Computed mean nearest-neighbour distance, Young's modulus and density across crystals that contain indium

In the following table, 15 crystals that contain indium are compared by their mean nearest-neighbour distance, Young's modulus and density, each value calculated with PBEsol in GPAW 26.7.0.

| crystal | structure | mean nearest-neighbour distance (Å) | Young's modulus (GPa) | density (g/cm³) |
|---|---|---|---|---|
| Hf3InN4 | Pm-3m | 2.2800 | 308 | 12.37 |
| ScInN2 | R-3m | 2.2594 | 283 | 6.60 |
| Al3InN4 | P-43m | 1.9417 | 244 | 4.50 |
| AlInO3 | cubic perovskite | 1.9958 | 231 | 6.29 |
| InCuSn2P4 | I-4 | 2.3722 | 97 | 4.86 |
| Al2InSb2As | Imm2 | 2.6068 | 73 | 4.72 |
| AlIn2SbAs2 | Imm2 | 2.5953 | 72 | 5.18 |
| GaInSbAs | Pmm2 | 2.5848 | 72 | 5.57 |
| CuInS2 | P-4m2 | 2.3386 | 70 | 4.83 |
| InAlSb2 | P3m1 | 2.7024 | 64 | 5.07 |
| AlGaIn2SeS3 | Pm | 2.4453 | 58 | 4.76 |
| GaIn3Sb4 | Pmm2 | 2.7331 | 57 | 5.71 |
| InAu2 | I4/mmm | 2.8273 | 53 | 14.95 |
| InBi | zinc blende | 2.9021 | 38 | 7.14 |
| K2AlInTe4 | I-42m | 2.9007 | 31 | 4.72 |

Where the Young's modulus is higher, the mean nearest-neighbour distance is mostly smaller. Al2InSb2As and CuInS2 run against this tendency: the Young's modulus of Al2InSb2As is higher (73 GPa against 70 GPa), yet its mean nearest-neighbour distance is larger (2.6068 Å against 2.3386 Å). Among these crystals, the highest Young's modulus belongs to Hf3InN4 (308 GPa) and the lowest Young's modulus to K2AlInTe4 (31 GPa).